The following data cover 9 silver-doped crystals that contain gold. Their substitution energy and density of states near the Fermi level were calculated with r2SCAN, using VASP 6.6.1.

\begin{tabular}{lrrrr}
\hline
crystal & crystal structure & defect & substitution energy (eV) & DOS within 0.4 eV of the Fermi level (states/eV per atom) \\
\hline
Ti3Au & Pm-3n & Ag-doped, cell of 32 atoms & 1.7 & 1.0 \\
Nb3Au2 & I4/mmm & Ag-doped, cell of 25 atoms & 0.7 & 0.6 \\
TiAu2 & I4/mmm & Ag-doped, cell of 27 atoms & 0.7 & 0.5 \\
Sr2AlGa3Au4 & C222 & Ag-doped, cell of 30 atoms & 1.1 & 0.4 \\
AuSb2 & Pa-3 & Ag-doped, cell of 24 atoms & 0.6 & 0.4 \\
ScAuSi & P-6m2 & Ag-doped, cell of 24 atoms & 1.0 & 0.4 \\
In3Au4Sn3 & P3m1 & Ag-doped, cell of 30 atoms & 0.6 & 0.3 \\
LuInAu2 & Heusler & Ag-doped, cell of 32 atoms & 0.6 & 0.3 \\
CuAu & P4/mmm & Ag-doped, cell of 32 atoms & 0.3 & 0.3 \\
\hline
\end{tabular}

- The densities of states near the Fermi level and substitution energies broadly rise together: crystals with a higher density of states near the Fermi level mostly show a higher substitution energy.
- One departure from the tendency involves Ag-doped Nb3Au2 and Ag-doped Sr2AlGa3Au4. Although Ag-doped Nb3Au2 has the higher density of states near the Fermi level of the two, at 0.6 states/eV per atom against 0.4 states/eV per atom, its substitution energy of 0.7 eV is lower than the 1.1 eV of Ag-doped Sr2AlGa3Au4.
- The values of substitution energy span the interval between Ag-doped CuAu, with 0.3 eV, and Ag-doped Ti3Au, with 1.7 eV.

The defects considered carry no charge, and their energies assume that atoms are exchanged with the pure elements.